The numbers in this table are calculated, not measured: outward shift of the neighbours, defect formation energy and maximum shift of a host atom for 9 point defects in crystals that contain tungsten, from PBEsol runs in GPAW.

| crystal | crystal structure | defect | mean outward shift of neighbours (Å) | defect formation energy (eV) | max. shift of a host atom (Å) |
|---|---|---|---|---|---|
| Ag2WGeSe6 | R3 | W-on-Ag antisite (site 1 of 2), cell of 30 atoms | -0.216 | 0.428 | 0.32 |
| W2Si3Ge | Amm2 | Ge vacancy, cell of 35 atoms | -0.058 | 2.055 | 0.20 |
| ReW3 | Pm-3n | Re vacancy, cell of 31 atoms | -0.045 | 3.967 | 0.05 |
| WSi2 | I4/mmm | Si vacancy, −3.6% biaxial strain in the (001) plane, cell of 26 atoms | -0.029 | 1.348 | 0.14 |
| W3Si5Ge | Fmm2 | W vacancy (next to 1 Ge and 9 Si), cell of 26 atoms | -0.029 | 3.187 | 0.10 |
| WSeS | – | S vacancy, sheet, cell of 35 atoms | -0.025 | 3.282 | 0.09 |
| WSiC2 | P3m1 | W vacancy (site 1 of 2), −0.5% biaxial strain in the (0001) plane, cell of 31 atoms | -0.018 | 3.569 | 0.10 |
| WPCl | – | W-on-P antisite, sheet, cell of 36 atoms | -0.008 | 3.172 | 0.13 |
| Rb2WCl6 | Fm-3m | Rb vacancy, cell of 35 atoms | 0.008 | 2.766 | 0.05 |

Roughly speaking, defect formation energy runs against maximum shift of a host atom: a larger maximum shift of a host atom mostly goes with a lower defect formation energy. Compare the W vacancy in WSiC2 with the Rb vacancy in Rb2WCl6: maximum shift of a host atom is 0.10 Å and 0.05 Å, defect formation energy is 3.569 eV and 2.766 eV. So the W vacancy in WSiC2 has the larger maximum shift of a host atom but the higher defect formation energy. On average, the defect formation energy is 1.890 eV for the 3 crystals that contain germanium and 3.017 eV for the others. The Re vacancy in ReW3 comes out with the highest defect formation energy, 3.967 eV. The lowest defect formation energy belongs to the W-on-Ag antisite in Ag2WGeSe6, at 0.428 eV. Defect energies are for neutral defects, with atoms exchanged with the pure elements.